# Crystals that contain calcium and their band gap, volume per atom and effective electron mass

The table lists band gap, volume per atom and effective electron mass for 11 crystals that contain calcium. All values were calculated with PBEsol in VASP.

```
crystal               band gap (eV)  volume per atom (Å³)  electron mass (mₑ)
Ca6As3Br2Cl (P31m)              1.7                 30.25               0.289
Ca3MgCdO5 (Imm2)                2.3                 12.68               0.369
SrCa2Ti3O9 (Amm2)               2.1                 11.57               0.652
CaBi2O6 (Pmn2_1)                0.5                 14.51               0.911
Ca3CdI2N2 (Cmm2)                0.5                 27.80               0.411
Sr3CaZn2N4 (Amm2)               0.8                 17.96               0.336
Ca4OF6 (P4_2/nmc)               4.8                 14.28               0.567
Ca8Bi3AsO2 (Amm2)               0.9                 25.07               0.216
Ca3As2O8 (R-3m)                 3.9                 12.58               0.426
Ca2Si (antifluorite)            0.5                 29.79               0.368
CaSc2HfO6 (P4/mmm)              1.7                 12.21               0.583
```

Effective electron mass ranges from 0.216 mₑ for Ca8Bi3AsO2 up to 0.911 mₑ for CaBi2O6. On the whole, volume per atom runs against effective electron mass: where the effective electron mass is larger, the volume per atom tends to be smaller. The trend does not hold for CaBi2O6 and Ca3As2O8. Although the effective electron mass of CaBi2O6 is larger (0.911 mₑ versus 0.426 mₑ), its volume per atom is larger (14.51 Å³ versus 12.58 Å³). For the 3 entries that contain arsenic, the mean effective electron mass comes to 0.310 mₑ, while the rest come to 0.525 mₑ. Band gaps calculated with PBEsol are usually smaller than measured ones.